# Calculated maximum atomic spin moment and lattice parameter a for crystals of space group P3m1 that contain sulfur

Listed here are 12 crystals of space group P3m1 that contain sulfur with their maximum atomic spin moment and lattice parameter a. These are calculated values, obtained with rVV10 in the unnamed code, not measurements.

```
crystal    max. spin moment of an atom (μB)   a (Å)
Re2TeSeS2                              0.34  3.3871
VGe2SbS5                               1.80  3.8116
Re2TeSe2S                              0.36  3.3817
VGe2AsS5                               1.75  3.7263
VMoTe3S                                0.88  3.5142
Ti3ReTeS7                              0.15  3.3754
VTeS                                   1.18  3.5035
Ti3VSe2S6                              0.80  3.3754
PtReW2S8                               0.25  3.2747
VGe2BiS5                               1.82  3.8467
V3WTe4S4                               0.81  3.3794
Re2TeS3                                0.31  3.3129
```

As a rule, crystals with a larger lattice parameter a also have a larger maximum atomic spin moment, though the tendency is not strict. Re2TeSeS2 and Ti3VSe2S6 show an exception. The lattice parameter a is larger for Re2TeSeS2 (3.3871 Å, against 3.3754 Å for Ti3VSe2S6), yet the maximum atomic spin moment of Re2TeSeS2 is smaller: 0.34 μB against 0.80 μB. For the 3 crystals that contain germanium, the mean maximum atomic spin moment comes to 1.79 μB. The remaining crystals give a mean of 0.56 μB. Of the crystals listed, VGe2BiS5 has the largest maximum atomic spin moment, at 1.82 μB, and Ti3ReTeS7 has the smallest maximum atomic spin moment, at 0.15 μB. The values VGe2AsS5 1.75 μB, VGe2SbS5 1.80 μB, VGe2BiS5 1.82 μB show the maximum atomic spin moment increasing steadily as one element is replaced by the next heavier member of its group.